The minimum optical phonon frequency, density of states near the Fermi level, volume per atom and density of crystals that contain gold

The table lists the minimum optical phonon frequency, density of states near the Fermi level, volume per atom and density of 13 crystals that contain gold, all calculated with PBE in the unnamed code.

| crystal | structure | min. optical phonon at Γ (cm⁻¹) | DOS within 0.2 eV of the Fermi level (states/eV per atom) | volume per atom (Å³) | density (g/cm³) |
|---|---|---|---|---|---|
| Au7Pt | Fm-3m | 53 | 0.29 | 17.611 | 18.55 |
| CuAu | P4/mmm | 143 | 0.32 | 15.003 | 14.42 |
| Nb3Au | Pm-3n | 77 | 1.49 | 17.948 | 11.00 |
| AuRhSn2 | P-3m1 | 76 | 0.47 | 21.289 | 10.48 |
| In2CuAg4Au | Pmm2 | 53 | 0.32 | 18.277 | 10.47 |
| Zr2Au | I4/mmm | 87 | 0.53 | 21.312 | 9.85 |
| CuAuSn2 | P-3m1 | 76 | 0.33 | 21.465 | 9.63 |
| CuAuSn2 | P-6m2 | 45 | 0.35 | 21.512 | 9.61 |
| CuAuSn4Bi4 | C2 | 25 | 0.52 | 27.939 | 9.34 |
| Cu3AuSn4 | C2/m | 47 | 0.34 | 20.465 | 8.75 |
| AuPtSn8 | C222 | 38 | 0.42 | 25.631 | 8.69 |
| NiAuSn8 | C222 | 39 | 0.42 | 24.890 | 8.04 |
| Na2Au | I4/mcm | 65 | 0.31 | 25.770 | 5.22 |

As a rule, the crystals with the higher density show the smaller volume per atom. CuAuSn2 (P-3m1) and Cu3AuSn4 run against this trend: CuAuSn2 (P-3m1) has the higher density (9.63 g/cm³ against 8.75 g/cm³), yet its volume per atom is larger, 21.465 Å³ against 20.465 Å³.

The mean atomic mass explains why CuAuSn2 (P-3m1) is denser than Cu3AuSn4 although its atoms take up more room: 124.5 u for CuAuSn2 (P-3m1), against 107.8 u for Cu3AuSn4. The density ranges from 5.22 g/cm³ for Na2Au to 18.55 g/cm³ for Au7Pt.